### Calculated volume per atom, formation energy and density of states near the Fermi level for crystals that contain barium

The table listed the volume per atom, formation energy and density of states near the Fermi level of 7 crystals that contain barium, calculated with r2SCAN+rVV10 in VASP.

```
crystal    structure  volume per atom (Å³)  formation energy (eV/atom)  DOS within 0.2 eV of the Fermi level (states/eV per atom)
BaMgAl3        I-4m2                  24.9                     −0.2319                                                      0.343
BaMgSi3        I-4m2                  22.2                     −0.1921                                                      0.294
Ba2TiTaO6      Fm-3m                  13.2                     −3.4416                                                      0.229
BaPbAsCl        Pmm2                  32.4                     −1.2573                                                      0.205
Ba2HfTaO6      Fm-3m                  14.0                     −3.5224                                                      0.201
Ba2ZrTaO6      Fm-3m                  14.2                     −3.4929                                                      0.196
BaSrPb2O6       P4mm                  15.4                     −1.9575                                                      0.150
```

The crystals with the larger volume per atom generally also had the higher formation energy. An exception was BaPbAsCl: its volume per atom of 32.4 Å³ was larger than the 22.2 Å³ of BaMgSi3, yet its formation energy, −1.2573 eV/atom, was lower than that of BaMgSi3, −0.1921 eV/atom. The 4 crystals that contain oxygen had a mean volume per atom of 14.2 Å³, the others a mean of 26.5 Å³.

Some of these crystals exist only on paper, and calculations of this kind did not show whether all of them can be made.